# Crystals of space group P-6 that contain germanium: mean nearest-neighbour distance and lattice parameter c

The mean nearest-neighbour distance and lattice parameter c of 17 crystals of space group P-6 that contain germanium were calculated with SevenNet-0, using SevenNet, and are collected in the table. The mean atomic mass is not a calculated result. It follows from the formula.

```
crystal	mean nearest-neighbour distance (Å)	mean atomic mass (u)	c (Å)
Si3Ge3N8	1.775	29.6	3.01
Ge3Sn3N8	1.915	49.0	3.28
Fe6SiGeB	2.243	49.6	2.91
Ti3Co3Si2Ge	2.425	49.9	3.70
Ti3Co3SiGe2	2.423	54.9	3.77
Hf3Ge3N8	1.917	61.8	3.27
Zr3Co3SiGe2	2.541	69.3	3.93
Ni3Pd3Si2Ge	2.378	69.3	3.69
Co3Pd3Si2Ge	2.376	69.4	3.73
Pd6Si2Ge	2.501	85.3	3.66
Ti3Ir3Si2Ge	2.521	94.3	3.80
Ti3Pt3Si2Ge	2.539	95.3	3.85
Hf3Co3SiGe2	2.515	98.4	3.85
Ta3Co3SiGe2	2.447	99.2	3.81
Hf3Fe3GePb2	2.608	132.2	3.40
Pt6Si2Ge	2.470	144.4	3.74
Pt6SiGe2	2.499	149.3	3.73
```

Where the mean nearest-neighbour distance is larger, the lattice parameter c is mostly larger too. Hf3Fe3GePb2 and Ta3Co3SiGe2 go against this: Hf3Fe3GePb2 has the larger mean nearest-neighbour distance (2.608 Å against 2.447 Å), yet its lattice parameter c is smaller (3.40 Å against 3.81 Å). Pd6Si2Ge and Ti3Co3SiGe2 are a further exception. Pd6Si2Ge has the larger mean nearest-neighbour distance (2.501 Å against 2.423 Å), yet its lattice parameter c of 3.66 Å is smaller than that of Ti3Co3SiGe2, which is 3.77 Å. Zr3Co3SiGe2 has the largest lattice parameter c in the table (3.93 Å) and Fe6SiGeB the smallest (2.91 Å). The 3 crystals that contain nitrogen have a mean lattice parameter c of 3.19 Å. The others average 3.68 Å.